# Minimum direct gap, electron affinity and ionisation energy across films with (11-20) faces

Each row is one of 9 films with (11-20) faces. The columns give minimum direct gap, electron affinity and ionisation energy. Every value was calculated with HSE06, using VASP 6.6.1. These calculations start from structures relaxed with PBEsol.

```
crystal          crystal structure             film  minimum direct gap (eV)  electron affinity (eV)  ionisation energy (eV)
YScAlN3(11-20)                P3m1            8.0 Å                    1.959                    1.98                     3.7
Al2PN(11-20)                   R3m            8.6 Å                    1.788                    4.01                     5.4
NaS(11-20)                P6_3/mmc            4.5 Å                    2.941                    1.46                     4.4
SiGe(11-20)                   P3m1  3.9 Å, H-capped                    2.883                    2.58                     5.5
Mg3ZnO4(11-20)                R-3m            4.5 Å                    2.090                    3.17                     5.3
Hg3Te2Se(11-20)               P3m1            9.1 Å                    1.241                    4.21                     5.5
SiGe3(11-20)                  P3m1  9.9 Å, H-capped                    2.086                    3.12                     4.9
Si5Sn(11-20)                  P3m1  6.0 Å, H-capped                    2.140                    3.12                     5.3
Ge2TeS(11-20)                  R3m            6.0 Å                    0.954                    4.07                     4.9
```

Sorting by electron affinity roughly reverses the order by minimum direct gap. The crystals with a larger electron affinity mostly show a smaller minimum direct gap. Si5Sn(11-20) goes against this trend. Its electron affinity is larger than that of YScAlN3(11-20), 3.12 eV against 1.98 eV. Yet its minimum direct gap is larger, 2.140 eV against 1.959 eV. Al2PN(11-20) and Ge2TeS(11-20) match closely in electron affinity (4.01 eV, 4.07 eV). They part clearly in minimum direct gap (1.788 eV, 0.954 eV). At the top of the minimum direct gap range is NaS(11-20), with 2.941 eV. At the bottom is Ge2TeS(11-20), with 0.954 eV.